Table of formation energy, volume per atom and density for crystals of space group P4/mmm that contain germanium

The formation energy, volume per atom and density given here for 14 crystals of space group P4/mmm that contain germanium came from PBEsol calculations run in GPAW 26.7.0. No calculation was needed for the mean atomic mass, which followed from the formula.

<table>
<tr><th>crystal</th><th>formation energy (eV/atom)</th><th>mean atomic mass (u)</th><th>volume per atom (Å³)</th><th>density (g/cm³)</th></tr>
<tr><td>Re6GePbC2</td><td>0.617</td><td>142</td><td>13.79</td><td>17.1</td></tr>
<tr><td>Mg4GeC</td><td>0.126</td><td>30</td><td>17.31</td><td>2.9</td></tr>
<tr><td>Zn2Ru4GeSn</td><td>-0.053</td><td>91</td><td>13.99</td><td>10.8</td></tr>
<tr><td>Fe6CoGe</td><td>-0.069</td><td>58</td><td>11.29</td><td>8.6</td></tr>
<tr><td>Ge4Te3Se</td><td>-0.116</td><td>94</td><td>24.63</td><td>6.3</td></tr>
<tr><td>ZnRu2Ge</td><td>-0.129</td><td>85</td><td>13.32</td><td>10.6</td></tr>
<tr><td>GeSnTe2</td><td>-0.158</td><td>112</td><td>28.30</td><td>6.6</td></tr>
<tr><td>NiRuGe2</td><td>-0.192</td><td>76</td><td>13.02</td><td>9.7</td></tr>
<tr><td>Mg4SiGe</td><td>-0.217</td><td>33</td><td>21.28</td><td>2.6</td></tr>
<tr><td>Ir2SiGe</td><td>-0.272</td><td>121</td><td>13.92</td><td>14.5</td></tr>
<tr><td>GeSnSe2</td><td>-0.307</td><td>87</td><td>23.95</td><td>6.1</td></tr>
<tr><td>GeSnS2</td><td>-0.340</td><td>64</td><td>21.36</td><td>5.0</td></tr>
<tr><td>Rb2GeSnI6</td><td>-1.004</td><td>112</td><td>43.14</td><td>4.3</td></tr>
<tr><td>CsRbGe2Cl6</td><td>-1.382</td><td>58</td><td>28.20</td><td>3.4</td></tr>
</table>

- The density was highest for Re6GePbC2 and lowest for Mg4SiGe, with values of 17.1 g/cm³ and 2.6 g/cm³.
- A higher density tended to go with a higher mean atomic mass in this table.
- An example that did not follow was NiRuGe2 against Rb2GeSnI6. The density was 9.7 g/cm³ for NiRuGe2 and 4.3 g/cm³ for Rb2GeSnI6, yet the mean atomic mass of NiRuGe2 (76 u) was lower than that of Rb2GeSnI6 (112 u).
- The volume per atom of Rb2GeSnI6 is 43.14 Å³, while that of NiRuGe2 is 13.02 Å³. This is why Rb2GeSnI6 ends up less dense than NiRuGe2, even though its atoms are heavier on average.
- Another exception was found for Fe6CoGe, which had a higher density than GeSnSe2 (8.6 g/cm³ and 6.1 g/cm³) but a mean atomic mass that was lower (58 u and 87 u).
- Compared with Fe6CoGe, GeSnSe2 has heavier atoms yet a lower density. Each atom of GeSnSe2 occupies 23.95 Å³ on average, against 11.29 Å³ in Fe6CoGe, and this difference accounts for the result.
- Along GeSnS2 5.0 g/cm³, GeSnSe2 6.1 g/cm³, GeSnTe2 6.6 g/cm³, one element moved down its group while the others stayed the same, and each step raised the density.